The bulk moduli in the following table are calculated values. They were obtained with r2SCAN in the unnamed code for 16 crystals that contain zinc. The column with the mean atomic mass was not calculated in the simulations but taken from the formula of each crystal.

| crystal | bulk modulus (GPa) | mean atomic mass (u) |
|---|---|---|
| ZnAl2O4 (spinel) | 213 | 26.19 |
| CaZnF4 (I4_1/a) | 78 | 30.24 |
| ZnF2 (rutile) | 116 | 34.46 |
| Ca2ZnN2 (I4/mmm) | 87 | 34.71 |
| ZnO (P4_2/mnm) | 133 | 40.69 |
| InGaZnO4 (R3m) | 181 | 44.85 |
| MgZn2 (P6_3/mmc) | 75 | 51.69 |
| ZnCdO2 (P3m1) | 118 | 52.45 |
| ZnSnP2 (I-42d) | 73 | 61.51 |
| NiZn (Pm-3m) | 170 | 62.04 |
| CuZn (Pm-3m) | 135 | 64.46 |
| Zn8Cu5 (I-43m) | 125 | 64.67 |
| ZnSe (F-43m) | 65 | 72.18 |
| AgZn (CsCl type) | 108 | 86.62 |
| ZnSnSb2 (I-42d) | 48 | 106.90 |
| AuZn (CsCl type) | 135 | 131.18 |

For these crystals, knowing the mean atomic mass tells you little about the bulk modulus. The mean atomic mass is practically the same for ZnSnP2 (61.51 u) and for NiZn (62.04 u). Even so, the bulk modulus of ZnSnP2 is 73 GPa and that of NiZn is 170 GPa.